Density, mean nearest-neighbour distance and bulk modulus of crystals of space group Fmm2 that contain tin

In this example we look at 7 crystals of space group Fmm2 that contain tin. For each of them the table gives the density, mean nearest-neighbour distance and bulk modulus, all calculated with PBEsol using VASP 6.6.1.

| crystal | density (g/cm³) | mean nearest-neighbour distance (Å) | bulk modulus (GPa) |
|---|---|---|---|
| Si3Sn | 3.4 | 2.4147 | 69.3 |
| Si2GeSn | 4.1 | 2.4446 | 64.5 |
| Cs2SnBr3Cl3 | 4.1 | 2.7930 | 11.0 |
| In2CdSnAs2P2 | 5.2 | 2.5634 | 59.9 |
| Al3Cu2Sn | 5.7 | 2.5795 | 100.8 |
| AlCu2Sn3 | 7.5 | 2.7400 | 80.8 |
| In2AuSn2 | 9.2 | 3.0970 | 56.3 |

The density and the mean nearest-neighbour distance generally go up together here: where the density is higher, the mean nearest-neighbour distance is usually larger too. An exception can be found in Al3Cu2Sn and Cs2SnBr3Cl3. With 5.7 g/cm³, Al3Cu2Sn has a higher density than Cs2SnBr3Cl3 with 4.1 g/cm³, yet its mean nearest-neighbour distance (2.5795 Å) is smaller than the mean nearest-neighbour distance of Cs2SnBr3Cl3 (2.7930 Å). Reading down the column, we find that the density is highest for In2AuSn2, at 9.2 g/cm³, and lowest for Si3Sn, at 3.4 g/cm³.